## Elastic constant C12 and maximum zone-centre phonon frequency without LO shift of crystals that contain rubidium

For this table I ran SevenNet with SevenNet-l3i5 on 8 crystals that contain rubidium and took their elastic constant C12 and maximum zone-centre phonon frequency without LO shift from the output.

```
crystal	structure	C12 (GPa)	max. phonon at Γ, no LO shift (cm⁻¹)
RbLaHf2O6	P4/mmm	77.4	742
RbLaHf2S6	P4/mmm	34.3	445
RbLaZr2S6	P4/mmm	34.4	436
RbIn6Ni4	P-6m2	46.4	186
Cs2RbCl3	I4/mmm	11.8	125
RbIn6Ag4	P-6m2	33.5	113
RbNaSe	half-Heusler	12.1	108
Rb2Pb3Bi	R-3m	19.4	64
```

The spread in maximum zone-centre phonon frequency without LO shift is set by RbLaHf2O6, at 742 cm⁻¹, and Rb2Pb3Bi, at 64 cm⁻¹. I see a general trend: a higher elastic constant C12 usually comes with a higher maximum zone-centre phonon frequency without LO shift. I'd point out RbIn6Ni4 and RbLaHf2S6 as a counterexample. RbIn6Ni4 has an elastic constant C12 of 46.4 GPa and RbLaHf2S6 one of 34.3 GPa, while their maximum zone-centre phonon frequencies without LO shift are 186 cm⁻¹ and 445 cm⁻¹, so the maximum zone-centre phonon frequency without LO shift of RbIn6Ni4 is lower. Among the 3 crystals that contain lanthanum, the mean maximum zone-centre phonon frequency without LO shift is 541 cm⁻¹, compared with 119 cm⁻¹ for the remaining ones.